Calculations with SevenNet 0.13.0 at the SevenNet-l3i5 level furnish the distance to the site's neighbours and change in volume per atom of the 12 point defects in crystals that contain nitrogen collected in the following table.

\begin{tabular}{lrrrr}
\hline
crystal & crystal structure & defect & mean distance to neighbours (Å) & change in volume (\%) \\
\hline
NiN2O6 & Pa-3 & P-doped, cell of 36 atoms & 1.4823 & 2.78 \\
Hf3N4 & I-43d & Sb-doped, cell of 28 atoms & 2.3923 & 2.05 \\
ScN & rock salt & 3.7\% S & 2.4320 & 2.03 \\
Si2GeN4 & Pm & 12.5\% Bi & 2.1008 & 1.90 \\
AlGaPN & Pmm2 & 12.5\% Ge & 1.9634 & 0.70 \\
ZrN & rock salt & F-doped, cell of 32 atoms & 2.4001 & 0.50 \\
Si3Ge3N8 & Pm & O-doped, cell of 28 atoms & 1.8820 & 0.47 \\
Ti2N2O & Cmc2\_1 & F-doped, cell of 30 atoms & 1.9807 & 0.38 \\
GaIn5N6 & P31m & Hg-doped, cell of 36 atoms & 2.3130 & 0.38 \\
InAlN2 & Cm & O-doped, cell of 36 atoms & 2.0999 & 0.23 \\
Ge3N4 & Fd-3m & 3.12\% C & 1.9689 & 0.15 \\
ZrTiN2 & R-3m & W-doped, cell of 28 atoms & 2.2071 & -1.48 \\
\hline
\end{tabular}

No evident connection between the change in volume per atom and the distance to the site's neighbours emerges from these values. Of the crystals in the table, ScN with 3.7% S has the largest distance to the site's neighbours, at 2.4320 Å, and P-doped NiN2O6 the smallest, at 1.4823 Å.